## Band gaps for a set of crystals that contain tin

Calculations with VASP at the MS2 level furnish the band gaps of the 13 crystals that contain tin collected in the following table. The calculations start from structures that had been relaxed with PBEsol. The mean atomic mass depends only on the formula and is therefore not a calculated quantity. These results do not show that all of the crystals can be made. Some of them have so far been described only on paper.

| crystal | structure | mean atomic mass (u) | band gap (eV) |
|---|---|---|---|
| Cs2SnI5Br | I4mm | 122.10 | 0.5 |
| Cu3AuSn4 | C2/m | 107.81 | 0.0 |
| Li2SnPbTe4 | I-4 | 106.27 | 0.4 |
| CuAgSn2 | P-3m1 | 102.21 | 0.0 |
| ZnNiSn2 | P-3m1 | 90.37 | 0.0 |
| WSnC2 | P3m1 | 81.64 | 0.0 |
| V3Sn | Pm-3n | 67.88 | 0.0 |
| CoAg2SnS4 | I-42m | 65.20 | 0.2 |
| ZnSnP2 | I-42d | 61.51 | 1.3 |
| CdSnO3 | R32 | 55.82 | 0.7 |
| Sn2CO6 | C2 | 38.38 | 1.5 |
| SnSiO4 | Cmmm | 35.13 | 2.5 |
| SnC2O6 | C222 | 26.53 | 2.7 |

There is a general tendency for the band gap to be smaller in those crystals whose mean atomic mass is higher. Compare Cs2SnI5Br with WSnC2: the mean atomic mass is higher for Cs2SnI5Br (122.10 u, against 81.64 u), whereas the band gap is larger (0.5 eV, against 0.0 eV). For the other crystals the mean band gap is 0.3 eV, while for the 4 that contain oxygen it is 1.9 eV.